## Crystals of space group Pm: formation energy and shear modulus

We calculate the formation energy and shear modulus of 19 crystals of space group Pm with MACE-MPA-0+D3(BJ) in MACE and collect the values in the table below. The formula alone fixes the mean atomic mass, so it is not a calculated result.

```
crystal,formation energy (eV/atom),shear modulus (GPa),mean atomic mass (u)
In3SbAs2,-0.120,17.7,102.7
ZnIn6SiN8,-0.158,47.8,55.9
GaIn5As3P3,-0.201,25.2,80.1
Bi3SbTe4Se2,-0.283,17.5,141.7
BiSb6AsSe12,-0.300,16.4,98.1
Bi5Sb3Se12,-0.379,13.8,117.9
GeSn3Se3S5,-0.424,20.8,68.8
Zn4Te3Se,-0.445,20.4,90.4
MgZn2CdTe4,-0.468,15.3,97.2
Zn2CdHgSe2S2,-0.561,18.1,83.2
W3MoTe3SeS4,-0.573,36.4,103.1
Si3Ge2SnN8,-0.626,75.6,32.9
AlGaIn2Se2S2,-0.631,19.0,68.6
Zn3Cd2HgS6,-0.681,21.4,67.8
MgZn2CdSe4,-0.786,18.1,72.9
MgZn2CdS4,-0.968,23.0,49.5
ScAl2InN4,-1.176,68.2,33.7
MgZn2Sn3O6,-1.525,25.4,50.6
MgZn2CdO4,-1.770,31.2,41.4
```

Bi5Sb3Se12 shows the lowest shear modulus, 13.8 GPa, and Si3Ge2SnN8 the highest, 75.6 GPa. A higher shear modulus tends to go with a lower mean atomic mass. Compare W3MoTe3SeS4 with AlGaIn2Se2S2: W3MoTe3SeS4 has the higher shear modulus (36.4 GPa versus 19.0 GPa) but the higher mean atomic mass (103.1 u versus 68.6 u). Calculations of this kind do not show whether all of these crystals can be made, and some of them exist only on paper.